**Minimum optical phonon frequency, elastic constant C44 and shear modulus of crystals of three elements**

We ran PET-OMat-S+D3(BJ) calculations in UPET for 13 crystals of three elements. The table gives the resulting minimum optical phonon frequency, elastic constant C44 and shear modulus for each of them.

| crystal | structure | min. optical phonon at Γ (cm⁻¹) | C44 (GPa) | shear modulus (GPa) |
|---|---|---|---|---|
| LiTlC | half-Heusler | 328 | 49 | 61 |
| Ca6GeO8 | Fm-3m | 132 | 68 | 72 |
| K2NiCl4 | P4/mmm | 99 | 11 | 11 |
| Sc3In2N5 | I4/mmm | 95 | 124 | 123 |
| Mg2PCl | R3m | 64 | 12 | 13 |
| Ba2PI | R-3m | 57 | 18 | 15 |
| Al5As2P3 | R3m | 56 | 38 | 44 |
| Rb2ICl | P4/mmm | 44 | 4 | 8 |
| GaInP2 | P3m1 | 43 | 32 | 37 |
| HfSiC2 | P3m1 | 34 | 5 | 38 |
| Ba3Se2S | P-6m2 | 31 | 25 | 21 |
| MgGa2Se4 | R-3m | 30 | 4 | 12 |
| ScInSe3 | P3m1 | 28 | 12 | 17 |

Crystals with a higher elastic constant C44 mostly have a higher shear modulus as well. This does not hold for Ba2PI and HfSiC2. The elastic constant C44 of Ba2PI is higher (18 GPa against 5 GPa), but its shear modulus of 15 GPa is lower than the 38 GPa of HfSiC2. If you take only the 3 crystals that contain chlorine, the mean shear modulus is 11 GPa, compared with 44 GPa for the rest.